For 15 films that contain tungsten, the work function and density of states near the Fermi level were calculated with PBEsol using SIESTA 5.4.2, and the results are collected in the table below. Structural relaxation was carried out separately, with r2SCAN, before the present calculations were run.

```
crystal         crystal structure    film  work function (eV)  DOS within 0.2 eV of the Fermi level (states/eV per atom)
TaW(100)                     Cmmm   4.8 Å                 3.1                                                       1.21
TiCu2AgW(110)                I4mm   3.8 Å                 3.9                                                       1.17
RuWN(100)                  P4/nmm   5.6 Å                 4.9                                                       0.94
TaW3Mo(010)                  Fmm2   6.7 Å                 4.5                                                       0.88
NbW4(110)                  I4/mmm   9.0 Å                 4.4                                                       0.70
WMo(100)                     C2/m  13.3 Å                 4.4                                                       0.69
W3Mo2(001)                   C2/m  14.9 Å                 3.4                                                       0.66
W3MoSi8(010)                 Cmmm   7.8 Å                 4.4                                                       0.64
RuWO4(100)                   Cmmm  13.5 Å                 5.5                                                       0.59
WMoN(100)                   I-4m2   6.3 Å                 3.9                                                       0.58
WP(001)                      Pnma   9.3 Å                 4.8                                                       0.58
CuPt2W(110)                P4/mmm   5.9 Å                 4.9                                                       0.56
W2MoSi5Ge(010)                 Cm   9.1 Å                 4.3                                                       0.52
Ta2W2CN3(100)                Imm2   7.3 Å                 4.4                                                       0.46
NbWSi2Ge2(100)               C2/m  16.3 Å                 4.2                                                       0.46
```

A near match in density of states near the Fermi level, 0.59 states/eV per atom for RuWO4(100) and 0.58 states/eV per atom for WMoN(100), does not carry over to the work function, which is 5.5 eV and 3.9 eV respectively. In this table the density of states near the Fermi level and the work function vary without any obvious connection to one another.